Here are 10 films that contain sulfur, each with its surface energy and mean nearest-neighbour distance as calculated using PET-OMat-S in UPET 0.3.1.

| crystal | crystal structure | film | surface energy (J/m²) | mean nearest-neighbour distance (Å) |
|---|---|---|---|---|
| Cd5Te4S(11-20) | R3m | 9.2 Å | 0.166 | 2.73 |
| BaSnS2(010) | P2_1/c | 18.1 Å | 0.168 | 2.74 |
| Cd4HgSe4S(11-20) | R3m | 4.3 Å | 0.194 | 2.57 |
| ScInS3(010) | Cm | 3.8 Å | 0.249 | 2.43 |
| LiAlS2(11-20) | P3m1 | 7.5 Å | 0.272 | 2.23 |
| Zn2SeS(11-20) | R3m | 5.8 Å | 0.368 | 2.34 |
| PdSbS(001) | P2_13 | 9.4 Å | 0.401 | 2.50 |
| ZnCuS2(11-20) | P3m1 | 5.5 Å | 0.446 | 2.24 |
| TiCdCu2S4(100) | I-42m | 5.4 Å | 0.601 | 2.23 |
| Ti4CS(100) | I-4m2 | 4.5 Å | 1.064 | 2.15 |

A higher surface energy tends to go with a smaller mean nearest-neighbour distance in this table. One pair that breaks the pattern is PdSbS(001) and LiAlS2(11-20). Although PdSbS(001) has a higher surface energy (0.401 J/m², compared with 0.272 J/m² for LiAlS2(11-20)), its mean nearest-neighbour distance is larger (2.50 Å, compared with 2.23 Å).